For 13 crystals that contain barium, the table lists densities of states near the Fermi level as calculated at the WC level in SIESTA. The geometries come from a prior relaxation with PBEsol. The mean atomic mass needs no calculation. I derived it from the formula of each crystal.

```json
[
  {"crystal": "Ba2TiRuO6", "structure": "P4/mmm", "DOS within 0.2 eV of the Fermi level (states/eV per atom)": 0.367, "mean atomic mass (u)": 52},
  {"crystal": "BaFeO3", "structure": "P6_3/mmc", "DOS within 0.2 eV of the Fermi level (states/eV per atom)": 0.297, "mean atomic mass (u)": 48},
  {"crystal": "Ba2CuWO6", "structure": "Fm-3m", "DOS within 0.2 eV of the Fermi level (states/eV per atom)": 0.395, "mean atomic mass (u)": 62},
  {"crystal": "BaSrSi4", "structure": "I-4m2", "DOS within 0.2 eV of the Fermi level (states/eV per atom)": 0.285, "mean atomic mass (u)": 56},
  {"crystal": "BaSrNb2O6", "structure": "Fm-3m", "DOS within 0.2 eV of the Fermi level (states/eV per atom)": 0.247, "mean atomic mass (u)": 51},
  {"crystal": "Ba2TiFeO6", "structure": "P4/mmm", "DOS within 0.2 eV of the Fermi level (states/eV per atom)": 0.156, "mean atomic mass (u)": 47},
  {"crystal": "BaFe2AsP", "structure": "I4mm", "DOS within 0.2 eV of the Fermi level (states/eV per atom)": 0.578, "mean atomic mass (u)": 71},
  {"crystal": "BaAl4", "structure": "I4/mmm", "DOS within 0.2 eV of the Fermi level (states/eV per atom)": 0.275, "mean atomic mass (u)": 49},
  {"crystal": "BaPbO3", "structure": "cubic perovskite", "DOS within 0.2 eV of the Fermi level (states/eV per atom)": 0.432, "mean atomic mass (u)": 79},
  {"crystal": "BaCoSO", "structure": "Cmcm", "DOS within 0.2 eV of the Fermi level (states/eV per atom)": 0.623, "mean atomic mass (u)": 61},
  {"crystal": "BaLi2Ga2", "structure": "I4/mmm", "DOS within 0.2 eV of the Fermi level (states/eV per atom)": 0.387, "mean atomic mass (u)": 58},
  {"crystal": "BaCoO3", "structure": "P6_3/mmc", "DOS within 0.2 eV of the Fermi level (states/eV per atom)": 0.457, "mean atomic mass (u)": 49},
  {"crystal": "BaCo2As2", "structure": "I4/mmm", "DOS within 0.2 eV of the Fermi level (states/eV per atom)": 0.871, "mean atomic mass (u)": 81}
]
```

Of all entries, BaCo2As2 shows the highest density of states near the Fermi level (0.871 states/eV per atom) and Ba2TiFeO6 the lowest (0.156 states/eV per atom). Where the density of states near the Fermi level is higher, the mean atomic mass tends to be higher too. The tendency does not hold for BaCoO3 and BaSrSi4. Although BaCoO3 has the higher density of states near the Fermi level, 0.457 states/eV per atom compared with 0.285 states/eV per atom, its mean atomic mass of 49 u is lower than the 56 u of BaSrSi4. Mean density of states near the Fermi level: 0.650 states/eV per atom for the 3 crystals that contain cobalt, 0.342 states/eV per atom for the rest.